# Results for crystals of space group Cmc2_1 that contain oxygen: mean nearest-neighbour distance and density

Using UPET with PET-MAD-S 1.6, I obtained the mean nearest-neighbour distance and density of 14 crystals of space group Cmc2_1 that contain oxygen, listed in the table below.

| crystal | mean nearest-neighbour distance (Å) | density (g/cm³) |
|---|---|---|
| Na2SiO3 | 1.84 | 2.655 |
| Li2SnO3 | 1.94 | 4.186 |
| MgZn2O3 | 1.97 | 4.759 |
| Si2As2O | 1.94 | 3.622 |
| Si2P2O | 1.88 | 2.401 |
| Si2N2O | 1.66 | 2.796 |
| Cs2PbO3 | 2.40 | 6.366 |
| Li2GeO3 | 1.80 | 3.534 |
| Ge2N2O | 1.78 | 4.572 |
| Hf2N2O | 1.98 | 6.545 |
| Zn2CdO3 | 2.00 | 6.151 |
| La2Ti2O7 | 1.98 | 5.794 |
| LaTaO4 | 2.02 | 7.796 |
| Rb2PbO3 | 2.34 | 5.750 |

The density ranges from 2.401 g/cm³ for Si2P2O to 7.796 g/cm³ for LaTaO4. There is a general tendency for the mean nearest-neighbour distance to be larger when the density is higher. The tendency does not hold for Hf2N2O and Rb2PbO3. The density of Hf2N2O is higher (6.545 g/cm³, against 5.750 g/cm³ for Rb2PbO3). Its mean nearest-neighbour distance is smaller (1.98 Å, against 2.34 Å).